Minimum direct gap and effective electron mass of crystals that contain lutetium from calculation

The minimum direct gap and effective electron mass in this table belong to 8 crystals that contain lutetium and result from calculations with PBE in VASP 6.6.1. Before these calculations, another method, PBEsol, relaxed the structures. Note the difference in origin: the calculations give the other values, while the formula gives the mean atomic mass.

```
crystal    structure  minimum direct gap (eV)  mean atomic mass (u)  electron mass (mₑ)
LuNbO4          P2_1                    2.919                  55.3                1.78
LaLuY2O6          Pm                    4.167                  58.8                1.15
La2LuScO6         Pm                    3.702                  59.4                0.67
La2LuAlO6         Pm                    3.499                  57.6                0.58
LiLu4AlS8      F-43m                    1.274                  70.7                0.41
Lu3InN4         C2/m                    1.595                  87.0                0.35
Lu2GaInO6      P-6m2                    2.615                  63.0                0.34
Lu2ZnS4       spinel                    0.715                  77.7                0.22
```

Sort the table by minimum direct gap, and the effective electron mass mostly increases along with it. The tendency breaks for La2LuScO6 and LuNbO4. With 3.702 eV against 2.919 eV, the minimum direct gap of La2LuScO6 is larger, yet its effective electron mass (0.67 mₑ) is smaller than that of LuNbO4 (1.78 mₑ). Another exception appears for Lu2GaInO6 and LiLu4AlS8. The minimum direct gap of Lu2GaInO6 is larger than that of LiLu4AlS8, at 2.615 eV versus 1.274 eV, but Lu2GaInO6 has a smaller effective electron mass: 0.34 mₑ compared with 0.41 mₑ.